Table of ionisation energy, electron affinity and band gap for films with (001) faces that contain oxygen

Listed are 13 films with (001) faces that contain oxygen with their ionisation energy, electron affinity and band gap, as calculated in GPAW with HSE06@PBE. Relaxation of the structures had been done with r2SCAN, ahead of the calculations listed here.

```
crystal        crystal structure    film  ionisation energy (eV)  electron affinity (eV)  band gap (eV)
Na2Be2O3(001)             P2_1/c   9.8 Å                     6.0                    1.40            4.6
BaO2(001)                 I4/mmm   6.9 Å                     5.7                    1.49            4.2
HfO2(001)               P4_2/mnm   9.6 Å                     7.2                    1.69            5.5
BaTeO3(001)               P2_1/m  20.3 Å                     6.0                    2.12            3.8
YNbO4(001)                  P2/c   5.3 Å                     8.4                    2.40            6.0
NaSbO2(001)                 C2/c   8.7 Å                     5.3                    2.47            2.9
CsReO4(001)             I4_1/amd  11.0 Å                     8.6                    2.67            5.9
Ag4WO4(001)               I4/mmm   4.8 Å                     6.4                    3.47            2.9
SiGeO4(001)               P2_1/c   9.4 Å                     8.5                    3.90            4.6
NaReO4(001)               I4_1/a   8.7 Å                     9.3                    4.02            5.2
SiO2(001)                   C2/c  10.3 Å                     8.1                    4.09            4.0
SnO2(001)                   Pbcn   5.2 Å                     8.6                    6.20            2.4
GeSnO4(001)               I4_1/a   8.0 Å                     9.2                    6.22            3.0
```

The electron affinity ranged from 1.40 eV for Na2Be2O3(001) to 6.22 eV for GeSnO4(001). In most pairs of crystals, the one with the larger electron affinity also had the higher ionisation energy. The comparison of SiO2(001) with CsReO4(001) ran the other way. With 4.09 eV against 2.67 eV, SiO2(001) had the larger electron affinity, yet its ionisation energy of 8.1 eV was lower than the 8.6 eV of CsReO4(001).